# Computed longitudinal speed of sound and minimum optical phonon frequency for crystals of space group P-4

This table holds longitudinal speed of sound and minimum optical phonon frequency for 8 crystals of space group P-4. The calculations used PET-MAD-S 1.6 as implemented in UPET.

```
crystal,longitudinal speed of sound (km/s),min. optical phonon at Γ (cm⁻¹)
TlCuSeS,3.68,38
InCuSeS,4.20,46
Ta3VS10,3.58,53
AlCuSeS,5.25,53
GaCuSeS,4.73,54
Ta3VO10,4.32,56
AlGa3In4N8,6.53,105
Sc4AlGa3N8,7.56,143
```

The longitudinal speed of sound is highest for Sc4AlGa3N8, with 7.56 km/s, and lowest for Ta3VS10, with 3.58 km/s. Crystals with a higher longitudinal speed of sound mostly have a higher minimum optical phonon frequency as well.

AlCuSeS and Ta3VO10 break the trend. With 5.25 km/s, the longitudinal speed of sound of AlCuSeS is higher than the 4.32 km/s of Ta3VO10. The minimum optical phonon frequency of AlCuSeS is lower, though: 53 cm⁻¹ against 56 cm⁻¹. Of the crystals, 3 contain aluminium. Their mean longitudinal speed of sound is 6.45 km/s, against 4.10 km/s for the others.